Calculated with r2SCAN+rVV10 in the unnamed code, the band gaps of 10 crystals of space group C2/m are collected in the table below. The column of mean atomic mass needs no calculation, since it follows from the formula.

```
crystal  band gap (eV)  mean atomic mass (u)
InSe              1.35                    97
Hf2N2O            2.36                    80
Ta2O5             2.58                    63
TaF5              6.32                    46
NbCl5             2.45                    45
CuCl2             0.69                    45
Nb2O5             2.71                    38
Ga2O3             3.07                    37
Si                0.38                    28
TiO2              3.22                    27
```

Between the band gap and the mean atomic mass, no clear relation can be seen in these results.